# Films that contain silicon, calculated density of states near the Fermi level, net spin moment per atom, work function and mean nearest-neighbour distance

The following table gives density of states near the Fermi level, net spin moment per atom, work function and mean nearest-neighbour distance for 8 films that contain silicon. These are calculated values, obtained with VASP at the PBEsol level.

```
crystal            crystal structure                    film  DOS within 0.2 eV of the Fermi level (states/eV per atom)  net moment per atom (μB)  work function (eV)  mean nearest-neighbour distance (Å)
VNi2RuSi4(110)                     –   8 Å, V at the surface                                                      0.493                       0.2                4.48                               2.4036
PrMnCoSi2(100)                 I-4m2                   4.0 Å                                                      2.202                       1.1                3.95                               2.3605
NiMoSi(110)             half-Heusler                   5.9 Å                                                      0.843                       0.2                4.81                               2.3529
MnCo2Si(110)                 Heusler                   3.9 Å                                                      0.893                       1.1                4.73                               2.3427
Ti4Co5Si6(110)                     –  9 Å, Ti at the surface                                                      0.637                       0.0                4.52                               2.2878
CoNiSi2(110)                    Pmm2                   8.6 Å                                                      0.548                       0.0                4.98                               2.2873
CoNiPt2Si2(11-20)                R3m                   5.7 Å                                                      0.773                       0.1                5.07                               2.2864
CrFeSi2(001)                    P2_1                  13.5 Å                                                      0.788                       0.3                4.72                               2.2803
```

For the 4 entries that contain nickel, the mean net spin moment per atom is 0.1 μB. The remaining entries have a mean of 0.6 μB. There is a general tendency for the density of states near the Fermi level to be higher where the net spin moment per atom is larger. Compare VNi2RuSi4(110) with Ti4Co5Si6(110): net spin moment per atom 0.2 μB against 0.0 μB, density of states near the Fermi level 0.493 states/eV per atom against 0.637 states/eV per atom. Here the larger net spin moment per atom comes with a lower density of states near the Fermi level, contrary to the tendency.